Crystals that contain manganese: maximum atomic spin moment and volume per atom

This table gives the maximum atomic spin moment and volume per atom of 13 crystals that contain manganese as calculated with PBE+U in VASP.

| crystal | max. spin moment of an atom (μB) | volume per atom (Å³) |
|---|---|---|
| Rb3LiMnO4 (C2/c) | 3.77 | 18.9 |
| RbMnZnF6 (Imma) | 3.82 | 16.2 |
| Na3V2MnO6 (P-1) | 3.95 | 11.1 |
| ScMnCd3O6 (R-3c) | 3.96 | 12.5 |
| Ba4Y2Mn7O15 (Cmmm) | 4.41 | 14.8 |
| Mg2V2MnO8 (C2/c) | 4.55 | 10.8 |
| V8MnHg3O16 (Pm) | 4.58 | 12.5 |
| K2MnCuF6 (P4mm) | 4.60 | 14.5 |
| Ti2MnAs2O10 (P2_1/c) | 4.61 | 13.4 |
| Na2Mn5Si4O14 (P1) | 4.62 | 12.8 |
| MnAgPO4 (P-1) | 4.64 | 13.1 |
| Mn3HgOF6 (P6_3mc) | 4.67 | 12.9 |
| BaGdMn4O7 (Cmc2_1) | 6.83 | 15.4 |

No crystal here exceeds BaGdMn4O7 in maximum atomic spin moment, which reaches 6.83 μB, and none falls below Rb3LiMnO4, which comes to 3.77 μB. The maximum atomic spin moment and the volume per atom show no clear relation in this table. Although Mg2V2MnO8 (4.55 μB) and K2MnCuF6 (4.60 μB) hardly differ in maximum atomic spin moment, the volume per atom is 10.8 Å³ for the first and 14.5 Å³ for the second. Calculations of this kind do not show whether all of these crystals can be made, and some of them exist only on paper.